Crystals of space group I4/mmm, calculated density, mean nearest-neighbour distance and minimum direct gap

The following values of density, mean nearest-neighbour distance and minimum direct gap were calculated for 18 crystals of space group I4/mmm with SCAN, using VASP.

```
crystal	density (g/cm³)	mean nearest-neighbour distance (Å)	minimum direct gap (eV)
Sr3Hf2O7	7.0	2.179	4.42
Sr2HfO4	6.6	2.155	4.36
Ca2GeO4	4.4	1.988	4.30
Ba2HfO4	7.4	2.249	3.98
Sr2SnO4	5.7	2.146	3.87
Ba2ZrO4	6.0	2.261	3.78
Ba2SnO4	6.6	2.232	3.72
Ta2PbBi2O9	10.0	2.103	3.03
BaTa2Bi2O9	9.2	2.110	2.80
BaO2	5.7	1.889	2.78
CaC2	2.2	1.693	2.72
Ba2TiO4	6.0	2.212	2.35
Ta2O5	5.6	1.902	2.05
Ba3In2O6	6.4	2.251	1.88
Bi2SeO2	9.5	2.514	1.69
Sr4Sb2O	4.7	2.855	1.43
Sb2SeO2	7.0	2.433	1.17
Ba4Sb2O	5.3	3.027	0.93
```

Ta2PbBi2O9 shows the highest density, 10.0 g/cm³, while CaC2 shows the lowest density, 2.2 g/cm³. In these data, the density gives no clear indication of the mean nearest-neighbour distance. Averaged over the 3 crystals that contain bismuth, the density is 9.6 g/cm³, against 5.8 g/cm³ for the rest.